Table of transverse speed of sound and shear modulus for crystals that contain zirconium

The following table collects the calculated transverse speed of sound and shear modulus of 7 crystals that contain zirconium. The calculations were carried out in SIESTA at the PW91 level.

\begin{tabular}{lrrr}
\hline
crystal & structure & transverse speed of sound (km/s) & shear modulus (GPa) \\
\hline
CsRbZrF6 & P3m1 & 1.758 & 13 \\
ZrCu & CsCl type & 2.029 & 31 \\
Li4Zr3Ti & I4mm & 2.184 & 17 \\
Li2ZrTi & Imma & 2.309 & 17 \\
Li4ZrTi3 & I4mm & 2.470 & 17 \\
ZrGeO4 & Cmmm & 4.247 & 98 \\
ZrN & rock salt & 4.620 & 150 \\
\hline
\end{tabular}

- The transverse speed of sound ranges from 1.758 km/s for CsRbZrF6 to 4.620 km/s for ZrN.
- The shear modulus and the transverse speed of sound tend to rise together across the table.
- Of ZrCu and Li2ZrTi, it is ZrCu that has the higher shear modulus (31 GPa, against 17 GPa for Li2ZrTi). Its transverse speed of sound, however, is lower: 2.029 km/s against 2.309 km/s.